For 11 crystals that contain indium we have calculated the mean nearest-neighbour distances with PET-OMat-S+D3(BJ), using UPET, and the results are collected in the following table. One column stands apart: the mean atomic mass is fixed by the formula and is not a result of the calculations.

```
crystal             mean atomic mass (u)  mean nearest-neighbour distance (Å)
AlGa4InP6 (R3)                     50.54                                 2.37
Al7InSb4As2P2 (Cm)                 62.66                                 2.48
InAgSe2 (I-42d)                    95.16                                 2.62
InBAsN (P-6m2)                     53.64                                 2.01
Ga3InP4 (P-43m)                    55.99                                 2.39
GaInTeSe (P3m1)                    97.78                                 2.65
YScInN3 (I4mm)                     48.45                                 2.26
In4SeC2S (I-4)                     74.29                                 2.30
Ga3InAs4 (P-43m)                   77.96                                 2.50
Al2InAsP2 (Imm2)                   50.94                                 2.41
Sc2In2BN5 (Cm)                     40.04                                 1.93
```

Of all the crystals in the table, GaInTeSe has the largest mean nearest-neighbour distance, 2.65 Å, and Sc2In2BN5 the smallest, 1.93 Å. A higher mean atomic mass mostly goes together with a larger mean nearest-neighbour distance in this table, although some crystals depart from this. In4SeC2S is an exception: its mean atomic mass is higher than that of Al2InAsP2 (74.29 u against 50.94 u), yet its mean nearest-neighbour distance is smaller, 2.30 Å against 2.41 Å.